Calculated values of mean nearest-neighbour distance, basal-plane Drude plasma energy and c-axis product of resistivity and mean free path for 11 crystals of space group P-3m1 that contain silicon are collected in the table. The calculations used PBEsol in the unnamed code.

| crystal | mean nearest-neighbour distance (Å) | basal-plane Drude plasma energy (eV) | c-axis product of resistivity and mean free path (×10⁻¹⁶ Ω m²) |
|---|---|---|---|
| ZrSi2N3 | 1.9975 | 7.2 | 232.78 |
| AlCo2Si2 | 2.2714 | 4.8 | 20.90 |
| Ir3Si2 | 2.4105 | 6.7 | 15.45 |
| Ru3Si2 | 2.4179 | 6.6 | 7.25 |
| Pt2Si3 | 2.4684 | 7.2 | 11.34 |
| Pd3Si2 | 2.4702 | 6.8 | 8.51 |
| LaSi2Ge2 | 2.5736 | 5.8 | 14.12 |
| YAl2Si2 | 2.5809 | 5.6 | 95.07 |
| SrAl2Si2 | 2.6424 | 2.3 | 99.49 |
| SrCd2Si2 | 2.7453 | 4.5 | 15.88 |
| SrSi2Sn2 | 2.7866 | 4.7 | 59.76 |

The mean nearest-neighbour distance is largest for SrSi2Sn2 (2.7866 Å) and smallest for ZrSi2N3 (1.9975 Å). A tendency is clear: where the basal-plane Drude plasma energy is higher, the mean nearest-neighbour distance is mostly smaller. Pd3Si2 runs against this: its basal-plane Drude plasma energy is higher than that of AlCo2Si2 (6.8 eV against 4.8 eV), yet its mean nearest-neighbour distance, 2.4702 Å, is larger than the 2.2714 Å of AlCo2Si2. Likewise, Pt2Si3 has a higher basal-plane Drude plasma energy than Ir3Si2 (7.2 eV vs. 6.7 eV), and still the mean nearest-neighbour distance of Pt2Si3, 2.4684 Å, is larger than that of Ir3Si2, 2.4105 Å.